## Calculated electron affinity, ionisation energy and minimum direct gap for films with (11-20) faces that contain arsenic

The values of electron affinity, ionisation energy and minimum direct gap shown here for 16 films with (11-20) faces that contain arsenic come from HSE06@PBE calculations carried out in GPAW 26.7.0. Structures were not relaxed in these runs but taken from a prior relaxation with r2SCAN.

\begin{tabular}{lrrrrr}
\hline
crystal & crystal structure & film & electron affinity (eV) & ionisation energy (eV) & minimum direct gap (eV) \\
\hline
AlGa4As5(11-20) & R3m & 6.0 Å & 4.59 & 5.464 & 1.2 \\
CsAsF6(11-20) & R-3 & 11.1 Å & 2.86 & 11.033 & 8.2 \\
AlGaSbAs(11-20) & P3m1 & 8.4 Å & 3.71 & 5.299 & 2.0 \\
AlGaInAs3(11-20) & P3m1 & 6.2 Å & 4.49 & 5.520 & 1.3 \\
MgBe2As2(11-20) & P-3m1 & 15.1 Å & 3.49 & 4.742 & 1.2 \\
In2AsP(11-20) & R3m & 6.3 Å & 4.29 & 5.406 & 1.5 \\
AlInAs2(11-20) & R3m & 8.4 Å & 3.65 & 5.513 & 1.9 \\
GaAlAs2(11-20) & P3m1 & 4.0 Å & 3.40 & 6.027 & 2.7 \\
AlGaBAs3(11-20) & P3m1 & 5.8 Å & 4.01 & 4.936 & 0.9 \\
AlGa2AsP2(11-20) & P3m1 & 3.9 Å & 3.40 & 6.077 & 2.8 \\
PbSbAsO6(11-20) & P312 & 7.8 Å & 4.15 & 8.331 & 4.2 \\
AlAs(11-20) & wurtzite & 14.0 Å & 3.62 & 5.738 & 2.4 \\
CaBe2As2(11-20) & P-3m1 & 3.9 Å & 2.06 & 4.842 & 2.9 \\
RbAsF6(11-20) & R-3 & 11.4 Å & 3.16 & 11.237 & 8.1 \\
AlGa2As3(11-20) & P3m1 & 8.0 Å & 3.77 & 5.496 & 2.1 \\
Al2GaAsP2(11-20) & P3m1 & 3.9 Å & 3.41 & 6.251 & 3.0 \\
\hline
\end{tabular}

On the whole, crystals with a higher ionisation energy also have a larger minimum direct gap, though the trend is not strict. This does not hold for AlGaInAs3(11-20) and CaBe2As2(11-20). The ionisation energy of AlGaInAs3(11-20) is higher (5.520 eV against 4.842 eV), but its minimum direct gap of 1.3 eV is smaller than the 2.9 eV of CaBe2As2(11-20). CsAsF6(11-20) has the largest minimum direct gap in the table, at 8.2 eV, while AlGaBAs3(11-20) has the smallest minimum direct gap, at 0.9 eV. Taking only the 10 crystals that contain aluminium, the mean minimum direct gap is 2.0 eV. For the others it is 4.3 eV.